For 16 sulfur-doped crystals, the change in volume per atom and distance to the site's neighbours were calculated with PET-OMat-S using UPET 0.3.1, and the results are collected in the following table.

| crystal | crystal structure | defect | change in volume (%) | mean distance to neighbours (Å) |
|---|---|---|---|---|
| SrLi4Se2I2 | P4/mmm | S-doped, cell of 36 atoms | -1.66 | 2.9928 |
| Ga4CdSb4Se | R3m | S-doped, cell of 30 atoms | -1.19 | 2.5668 |
| Al5Sb2As2P | Cm | S-doped, cell of 30 atoms | -0.77 | 2.5020 |
| CdSe | wurtzite | S-doped, cell of 36 atoms | -0.70 | 2.5968 |
| La3GaBr3 | Pm-3m | S-doped, cell of 28 atoms | -0.64 | 2.8973 |
| Na3ICl2 | P-3m1 | S-doped, +2.4% biaxial strain in the (0001) plane, cell of 24 atoms | -0.26 | 2.9735 |
| Al2AsP | P3m1 | S-doped, cell of 48 atoms | -0.15 | 2.4877 |
| GaAlP2 | P3m1 | S-doped, cell of 36 atoms | -0.09 | 2.4726 |
| Li2BrCl | Imma | S-doped, cell of 32 atoms | 1.11 | 2.4710 |
| Mg4AsCl5 | P-62m | S-doped, cell of 30 atoms | 1.50 | 2.3700 |
| TaNbCN | P3m1 | S-doped, cell of 36 atoms | 1.88 | 2.3728 |
| Hf2SnC | P6_3/mmc | S-doped, cell of 32 atoms | 1.90 | 2.4511 |
| CrW2MoN4 | P-3m1 | S-doped, cell of 32 atoms | 2.37 | 2.3044 |
| Ba3TiTa2O9 | P-3m1 | S-doped, cell of 45 atoms | 2.71 | 2.3602 |
| GaAgO2 | Pna2_1 | S-doped, cell of 32 atoms | 2.71 | 2.2849 |
| HfN | rock salt | S-doped, cell of 32 atoms | 3.21 | 2.4603 |

The distance to the site's neighbours and the change in volume per atom broadly move in opposite directions. Where the distance to the site's neighbours is larger, the change in volume per atom is usually smaller. The trend does not hold for every pair. For S-doped Na3ICl2 the distance to the site's neighbours is 2.9735 Å, larger than the 2.5668 Å of S-doped Ga4CdSb4Se, but the change in volume per atom of S-doped Na3ICl2 is -0.26 %, which is larger than the -1.19 % found for S-doped Ga4CdSb4Se. S-doped HfN and S-doped Mg4AsCl5 also go against the tendency. Although the distance to the site's neighbours of S-doped HfN is larger (2.4603 Å compared with 2.3700 Å for S-doped Mg4AsCl5), its change in volume per atom of 3.21 % is larger than the 1.50 % found for S-doped Mg4AsCl5. The 3 crystals that contain selenium have a mean distance to the site's neighbours of 2.7188 Å, while the mean for the remaining crystals is 2.4929 Å.